The table below gives the calculated distance to the site's neighbours, change in volume per atom and maximum gap near the Fermi level of 16 point defects in crystals that contain selenium, obtained with GFN1-xTB in tblite 0.8.0.

| crystal | crystal structure | defect | mean distance to neighbours (Å) | change in volume (%) | max. gap near the Fermi level (eV) |
|---|---|---|---|---|---|
| Mo4Se5S3 | Pm | 10% As | 2.62 | -3.669 | 0.6 |
| WMo3TeSe7 | Cm | As-doped, cell of 24 atoms | 2.60 | -3.330 | 0.4 |
| W2Se3S | Cm | 25% Nb | 2.50 | -2.774 | 0.8 |
| WMoSe3S | Pmn2_1 | 8.33% P | 2.50 | -1.929 | 0.6 |
| W4SeS7 | Cm | 7.14% P | 2.46 | -1.730 | 0.9 |
| W2SeS3 | Pmm2 | P-doped, cell of 24 atoms | 2.45 | -1.680 | 0.8 |
| WMoSe2S2 | P-6m2 | Sb-doped, cell of 24 atoms | 2.75 | -1.522 | 0.4 |
| WSe2 | P6_3/mmc | Nb-doped, cell of 24 atoms | 2.52 | -1.396 | 1.0 |
| WMoSeS3 | P3m1 | P-doped, cell of 24 atoms | 2.51 | -1.348 | 1.1 |
| ZrSeS | Imma | P-doped, cell of 24 atoms | 2.56 | -1.122 | 0.3 |
| WSeS | P3m1 | As-doped, cell of 48 atoms | 2.52 | -1.062 | 0.7 |
| MoSeS | P-3m1 | Re-doped, −3% biaxial strain in the (0001) plane, cell of 24 atoms | 2.51 | -0.926 | 0.5 |
| WMoSe4 | P-6m2 | S-doped, cell of 24 atoms | 2.43 | -0.757 | 1.1 |
| MoSe2 | P6_3/mmc | W-doped, −3% biaxial strain in the (0001) plane, cell of 24 atoms | 2.51 | -0.356 | 0.9 |
| W3SeS5 | Cm | Mo-doped, cell of 27 atoms | 2.46 | 0.202 | 1.6 |
| ZrSe2 | Pca2_1 | Hf-doped, cell of 24 atoms | 2.77 | 0.617 | 0.5 |

At the top end, Mo-doped W3SeS5 reaches a maximum gap near the Fermi level of 1.6 eV, and at the bottom end P-doped ZrSeS has 0.3 eV. In most cases a crystal with a larger maximum gap near the Fermi level has a smaller distance to the site's neighbours. One exception is Nb-doped WSe2, whose maximum gap near the Fermi level of 1.0 eV is larger than the 0.6 eV of WMoSe3S with 8.33% P, whilst its distance to the site's neighbours, 2.52 Å, is larger than 2.50 Å.